**Data set on crystals that contain tellurium, with elastic constant C12 and shear modulus**

For 9 crystals that contain tellurium, elastic constant C12 and shear modulus were calculated with MACE-MPA-0 in MACE and are given in the table.

| crystal | C12 (GPa) | shear modulus (GPa) |
|---|---|---|
| PdPtTe2 (P-3m1) | 100 | 18.05 |
| HgPt2Te3 (P-3m1) | 49 | 10.00 |
| AlCu2AgTe4 (I-42m) | 41 | 11.39 |
| AgSnTeSe (R3m) | 36 | 16.42 |
| GeSb2Te2Se2 (R-3m) | 31 | 11.37 |
| In3Te2S (P-3m1) | 25 | 16.01 |
| Pb6Te5Se (P-3m1) | 22 | 20.73 |
| Li2Te (antifluorite) | 15 | 20.81 |
| AsTe (rock salt) | 11 | 26.51 |

In shear modulus, the table spanned 10.00 GPa (HgPt2Te3) to 26.51 GPa (AsTe). On the whole, a higher shear modulus went with a lower elastic constant C12 in this table. Against this tendency, PdPtTe2 had a higher shear modulus than GeSb2Te2Se2 (18.05 GPa and 11.37 GPa) but a higher elastic constant C12 (100 GPa and 31 GPa).